Table of surface energy, ionisation energy, electron affinity and band gap: films with (11-20) faces

The following 7 films with (11-20) faces were calculated with PBEsol in GPAW, and the table reports their surface energy, ionisation energy, electron affinity and band gap.

```json
[
  {"crystal": "ZnCdNCl(11-20)", "crystal structure": "R3m", "film": "3.5 Å", "surface energy (J/m²)": 0.383, "ionisation energy (eV)": 5.710, "electron affinity (eV)": 4.034, "band gap (eV)": 1.68},
  {"crystal": "InAlSb2(11-20)", "crystal structure": "P3m1", "film": "4.5 Å", "surface energy (J/m²)": 0.429, "ionisation energy (eV)": 5.216, "electron affinity (eV)": 3.786, "band gap (eV)": 1.43},
  {"crystal": "ZnSiP2(11-20)", "crystal structure": "P3m1", "film": "3.7 Å", "surface energy (J/m²)": 0.544, "ionisation energy (eV)": 5.782, "electron affinity (eV)": 4.232, "band gap (eV)": 1.55},
  {"crystal": "InAs(11-20)", "crystal structure": "wurtzite", "film": "12.9 Å", "surface energy (J/m²)": 0.493, "ionisation energy (eV)": 4.977, "electron affinity (eV)": 4.271, "band gap (eV)": 0.71},
  {"crystal": "Cu2AsBr(11-20)", "crystal structure": "P3m1", "film": "7.1 Å", "surface energy (J/m²)": 0.014, "ionisation energy (eV)": 4.489, "electron affinity (eV)": 4.232, "band gap (eV)": 0.26},
  {"crystal": "Na3LiS4(11-20)", "crystal structure": "P-6m2", "film": "10.8 Å", "surface energy (J/m²)": 0.371, "ionisation energy (eV)": 4.194, "electron affinity (eV)": 3.124, "band gap (eV)": 1.07},
  {"crystal": "AlP(11-20)", "crystal structure": "wurtzite", "film": "11.6 Å", "surface energy (J/m²)": 0.908, "ionisation energy (eV)": 5.786, "electron affinity (eV)": 4.059, "band gap (eV)": 1.73}
]
```

There is a general tendency for the ionisation energy to increase along with the band gap, with some departures from it. The trend does not hold for ZnCdNCl(11-20) and ZnSiP2(11-20). Although the band gap of ZnCdNCl(11-20) is larger (1.68 eV compared with 1.55 eV), its ionisation energy of 5.710 eV is lower than the 5.782 eV of ZnSiP2(11-20). Of all entries, AlP(11-20) shows the largest band gap (1.73 eV). At the other end stands Cu2AsBr(11-20), with 0.26 eV.